## Formation energy and mean nearest-neighbour distance of crystals of space group I4/mmm

The table below lists the formation energy and mean nearest-neighbour distance of 11 crystals of space group I4/mmm, all calculated with MACE-MPA-0 in MACE.

| crystal | formation energy (eV/atom) | mean nearest-neighbour distance (Å) |
|---|---|---|
| Fe2Ni | -0.0011 | 2.49 |
| SnBi4 | 0.0933 | 3.37 |
| Sn5Se4O | -0.4810 | 2.72 |
| Na2PtH4 | -0.4402 | 1.91 |
| Gd2CuO4 | -2.7782 | 2.14 |
| LaN2 | -0.9267 | 1.69 |
| ScCu2 | -0.2542 | 2.69 |
| WMo2 | -0.0010 | 2.74 |
| Fe2Pt | -0.1153 | 2.53 |
| Sr3Zr2O7 | -3.2780 | 2.22 |
| Ba4TiRuSn2O12 | -2.4342 | 2.20 |

- As for the mean nearest-neighbour distance, the two ends of the range are marked by SnBi4 with 3.37 Å and by LaN2 with 1.69 Å.
- As a rule, though not without exceptions, the crystals whose formation energy is higher are also those whose mean nearest-neighbour distance is larger.
- You can see an exception in Fe2Ni and Sn5Se4O: Fe2Ni has the higher formation energy of the two, -0.0011 eV/atom compared with -0.4810 eV/atom, and still its mean nearest-neighbour distance (2.49 Å) is smaller than that of Sn5Se4O (2.72 Å).